For 12 crystals with the half-Heusler structure, the table gives the density, lattice parameter a and elastic constant C12 as calculated with PET-OMAD-S in UPET 0.3.1.

| crystal | density (g/cm³) | a (Å) | C12 (GPa) |
|---|---|---|---|
| NaAlGe | 3.241 | 6.310 | 30 |
| NaSrSb | 3.573 | 7.559 | 14 |
| TiNiSi | 5.312 | 5.522 | 93 |
| MgCdGe | 5.350 | 6.382 | 41 |
| LiInSn | 5.361 | 6.679 | 30 |
| MgNiAs | 5.581 | 5.728 | 78 |
| LiCdN | 5.927 | 5.307 | 42 |
| MgPdSb | 6.815 | 6.267 | 68 |
| TiRhSb | 8.111 | 6.066 | 104 |
| ZrRuSb | 8.481 | 6.265 | 106 |
| NbFeSb | 8.783 | 5.892 | 85 |
| HfPdSi | 9.622 | 6.001 | 143 |

At 9.622 g/cm³, the density of HfPdSi is the highest in the table. At 3.241 g/cm³, that of NaAlGe is the lowest. Crystals with a higher elastic constant C12 mostly have a higher density as well. TiNiSi goes against this: its elastic constant C12 is higher than that of LiCdN (93 GPa against 42 GPa), yet its density is lower (5.312 g/cm³ against 5.927 g/cm³). TiRhSb also deviates. Its elastic constant C12 of 104 GPa is higher than the 85 GPa of NbFeSb, but its density of 8.111 g/cm³ is lower than the 8.783 g/cm³ of NbFeSb.